Below are ionisation energy, surface energy relative to the bulk and H2 and minimum direct gap for 9 films that contain silicon. The values come from r2SCAN calculations run in VASP.

| crystal | crystal structure | film | ionisation energy (eV) | surface energy against bulk and H2 (J/m²) | minimum direct gap (eV) |
|---|---|---|---|---|---|
| Si2Ge3Sn(010) | Imm2 | 18.2 Å, H-capped | 4.2 | 0.2 | 0.71 |
| SiGe(0001) | P-6m2 | 19.4 Å, H-capped | 4.4 | 0.3 | 0.96 |
| Si3Sn(100) | P2/m | 22.8 Å, H-capped | 4.4 | 0.2 | 0.53 |
| SiSn(10-10) | P-3m1 | 7.3 Å, H-capped | 4.7 | 0.3 | 1.22 |
| SiGe3(11-20) | R3m | 6.0 Å, H-capped | 4.8 | 0.3 | 1.73 |
| Si4GeSn(11-20) | P3m1 | 8.1 Å, H-capped | 4.8 | 0.1 | 1.41 |
| Si2Ge(11-20) | P3m1 | 5.8 Å, H-capped | 4.9 | 0.2 | 1.75 |
| SiGe2(100) | Imma | 4.0 Å, H-capped | 5.1 | 0.3 | 2.38 |
| SiC(10-10) | wurtzite | 13.4 Å, H-capped | 5.1 | 0.0 | 3.42 |

Of all entries, SiC(10-10) shows the largest minimum direct gap (3.42 eV) and Si3Sn(100) the smallest (0.53 eV). As a rule, where the ionisation energy is higher, the minimum direct gap is larger too. Si3Sn(100) and Si2Ge3Sn(010) go against this. Si3Sn(100) has the higher ionisation energy (4.4 eV against 4.2 eV), yet its minimum direct gap is smaller: 0.53 eV against 0.71 eV. Of the crystals listed, 4 contain tin. For them the minimum direct gap averages 0.97 eV. The remaining crystals average 2.05 eV.